A comparison of formation energy, mean nearest-neighbour distance and density of states near the Fermi level across crystals that contain carbon

Calculations with PBE in VASP provide the formation energy, mean nearest-neighbour distance and density of states near the Fermi level of the 13 crystals that contain carbon shown in the table below. Of the quantities listed, only the mean atomic mass is independent of the calculations, since it is fixed by the formula.

| crystal | structure | formation energy (eV/atom) | mean nearest-neighbour distance (Å) | DOS within 0.2 eV of the Fermi level (states/eV per atom) | mean atomic mass (u) |
|---|---|---|---|---|---|
| Si3GeC | R3m | 0.367 | 2.1331 | 0.10 | 33.8 |
| ZrHf3C2N2 | P4mm | −1.427 | 2.2684 | 0.20 | 84.8 |
| Ge3C | P-6m2 | 0.580 | 2.1329 | 0.22 | 57.5 |
| Hf2InC | P6_3/mmc | −0.751 | 2.4925 | 0.25 | 121.0 |
| Hf2Ta3C5 | R-3m | −0.811 | 2.2610 | 0.26 | 96.0 |
| TiTa2NbV2C4 | Pm | −0.604 | 2.1260 | 0.27 | 65.3 |
| TaNb2C3 | I4/mmm | −0.633 | 2.2273 | 0.31 | 67.1 |
| TaSi3Ge2C2 | P3m1 | 0.195 | 2.1462 | 0.36 | 54.3 |
| LuNi2P2C | I4/mmm | −0.509 | 2.0322 | 0.51 | 61.1 |
| Zr4ZnPbC2 | P-6m2 | −0.648 | 2.5076 | 0.54 | 82.7 |
| Ti6AlInC2 | P4/mmm | −0.605 | 2.2736 | 0.65 | 45.3 |
| YNb3C3 | P-6m2 | 0.097 | 2.1318 | 0.75 | 57.7 |
| Ti4Mo2CN | P-3m1 | −0.610 | 2.2903 | 0.91 | 51.2 |

Within this set, the largest mean nearest-neighbour distance belongs to Zr4ZnPbC2 (2.5076 Å), while the smallest mean nearest-neighbour distance is found for LuNi2P2C (2.0322 Å). Crystals with a higher formation energy tend, on the whole, to have a smaller mean nearest-neighbour distance. Si3GeC departs from this tendency. Its formation energy is higher than that of TiTa2NbV2C4 (0.367 eV/atom against −0.604 eV/atom), yet its mean nearest-neighbour distance is larger (2.1331 Å against 2.1260 Å).